Each row of the table corresponds to one of 14 crystals of space group P2/m that contain molybdenum and gives its mean nearest-neighbour distance, density, formation energy and density of states near the Fermi level. The values were calculated with PBE using CP2K.

\begin{tabular}{lrrrr}
\hline
crystal & mean nearest-neighbour distance (Å) & density (g/cm³) & formation energy (eV/atom) & DOS within 0.2 eV of the Fermi level (states/eV per atom) \\
\hline
CrMoC2S2 & 2.06 & 4.8 & 0.4970 & 0.5 \\
ReMoC2S2 & 2.15 & 7.1 & 0.4884 & 0.4 \\
HfTi2MoC4 & 2.18 & 8.1 & -0.7251 & 0.4 \\
ReMoSe2C2 & 2.19 & 8.1 & 0.6260 & 0.4 \\
HfMo3N4 & 2.20 & 10.3 & -0.7236 & 0.4 \\
Ti2CoMo & 2.58 & 7.1 & -0.0790 & 1.0 \\
Ti2RuMo & 2.61 & 7.9 & -0.2724 & 1.1 \\
ZrVMo2 & 2.69 & 8.4 & 0.0677 & 1.2 \\
RuMo7 & 2.71 & 10.2 & 0.0591 & 0.9 \\
NbMo & 2.73 & 9.2 & -0.0682 & 0.6 \\
WMo3 & 2.73 & 12.4 & -0.0001 & 0.6 \\
TaW6Mo & 2.74 & 17.7 & -0.0415 & 0.4 \\
WMo7 & 2.74 & 11.1 & 0.0001 & 0.6 \\
TaW2Mo & 2.76 & 16.3 & -0.0850 & 0.4 \\
\hline
\end{tabular}

In general, the density follows the mean nearest-neighbour distance: where the mean nearest-neighbour distance is larger, the density is usually higher too. Set against HfTi2MoC4, Ti2CoMo breaks the pattern: with 2.58 Å its mean nearest-neighbour distance is larger than the 2.18 Å of HfTi2MoC4, but with 7.1 g/cm³ its density is lower than the 8.1 g/cm³ of HfTi2MoC4. The density ranges from 4.8 g/cm³ for CrMoC2S2 up to 17.7 g/cm³ for TaW6Mo. Although the mean nearest-neighbour distance of NbMo is close to that of TaW6Mo, at 2.73 Å compared with 2.74 Å, the two crystals have clearly different densities, 9.2 g/cm³ for NbMo and 17.7 g/cm³ for TaW6Mo.

The calculations say nothing about whether each of these crystals can be made, and a number of them exist only on paper.